Calculated maximum atomic spin moment and gap between filled and empty levels of point defects in crystals that contain silicon

Calculations with VASP 6.6.1 at the LDA level furnish the maximum atomic spin moment and gap between filled and empty levels of the 13 point defects in crystals that contain silicon collected in the following table. Before these calculations, the structures were relaxed using PBEsol.

| crystal | crystal structure | defect | max. spin moment of an atom (μB) | gap between filled and empty levels (eV) |
|---|---|---|---|---|
| SiGeO4 | Cmmm | 6.25% N, +1% biaxial strain in the (001) plane | 0.53 | 0.398 |
| Si3GeO8 | Cmmm | P-doped, cell of 24 atoms | 0.38 | 0.342 |
| Si5GeN8 | Pm | S-doped, cell of 28 atoms | 0.08 | 0.158 |
| LuScSi2O7 | C2 | Sb-doped, cell of 44 atoms | 0.21 | 0.134 |
| SiGeN2O | P2_1 | 12.5% S | 0.28 | 0.102 |
| Si2CO6 | C2 | Si vacancy, cell of 35 atoms | 0.74 | 0.074 |
| MgSiN2 | I-42d | Mg vacancy, cell of 31 atoms | 0.30 | 0.034 |
| Si2GeO6 | C2 | Ga-doped, cell of 36 atoms | 0.15 | 0.024 |
| ZrSi3Ge2N8 | Pm | N vacancy (site 1 of 8), cell of 41 atoms | 0.24 | 0.015 |
| Si3Ge2 | C2/m | Ge vacancy (next to 1 Ge and 3 Si), cell of 29 atoms | 0.00 | 0.000 |
| Si5Ge3 | Amm2 | Si vacancy (next to 4 Si), +4.5% biaxial strain in the (001) plane, cell of 31 atoms | 0.00 | 0.000 |
| SiGe2 | P3m1 | Ge vacancy (site 7 of 8), cell of 47 atoms | 0.00 | 0.000 |
| Zn2SiO4 | I-42d | Zn vacancy, cell of 27 atoms | 0.19 | 0.000 |

A larger maximum atomic spin moment tends to accompany a larger gap between filled and empty levels in this table. Compare the Mg vacancy in MgSiN2 with S-doped Si5GeN8: the maximum atomic spin moment is larger for the Mg vacancy in MgSiN2 (0.30 μB, against 0.08 μB), whereas the gap between filled and empty levels is smaller (0.034 eV, against 0.158 eV). A mean maximum atomic spin moment of 0.35 μB is found for the 7 crystals that contain oxygen, and one of 0.10 μB for the remaining crystals.